## Crystals of space group Imm2 compared by formation energy, density and mean nearest-neighbour distance

Using UPET 0.3.1 with PET-OMat-S, formation energy, density and mean nearest-neighbour distance were calculated for 13 crystals of space group Imm2. The table gives the results. The mean atomic mass is not a calculated result. It follows directly from the formula.

| crystal | formation energy (eV/atom) | density (g/cm³) | mean nearest-neighbour distance (Å) | mean atomic mass (u) |
|---|---|---|---|---|
| Ta2GeTe | -0.037 | 11.8 | 2.688 | 140.53 |
| Ta4Nb4P7C | -0.809 | 8.8 | 2.460 | 82.77 |
| ZrNb2Ru2N5 | -0.528 | 8.5 | 2.155 | 54.92 |
| GdZnCu | -0.327 | 8.2 | 2.711 | 95.39 |
| TiNb3N4 | -1.252 | 7.3 | 2.211 | 47.83 |
| In3SbN2 | 0.152 | 6.5 | 2.321 | 82.37 |
| AlIn2SbN2 | -0.023 | 5.7 | 2.186 | 67.73 |
| Ga3SbP2 | -0.286 | 4.6 | 2.430 | 65.48 |
| SiGeC | 0.393 | 4.3 | 2.052 | 37.58 |
| Cs2SnI4Br2 | -1.170 | 4.2 | 3.103 | 116.88 |
| AlGa4P5 | -0.463 | 3.7 | 2.382 | 46.07 |
| Si7GeSn2 | 0.104 | 3.6 | 2.444 | 50.66 |
| Sc3AlN4 | -1.664 | 3.5 | 2.057 | 27.23 |

In general, mean nearest-neighbour distance and mean atomic mass go up together here, with a few departures. Compare AlGa4P5 with ZrNb2Ru2N5. The mean nearest-neighbour distance of AlGa4P5 is 2.382 Å, that of ZrNb2Ru2N5 2.155 Å, and yet the mean atomic mass of AlGa4P5 (46.07 u) is lower than that of ZrNb2Ru2N5 (54.92 u). Between SiGeC (2.052 Å) and Cs2SnI4Br2 (3.103 Å) lies the whole spread of mean nearest-neighbour distance in this table.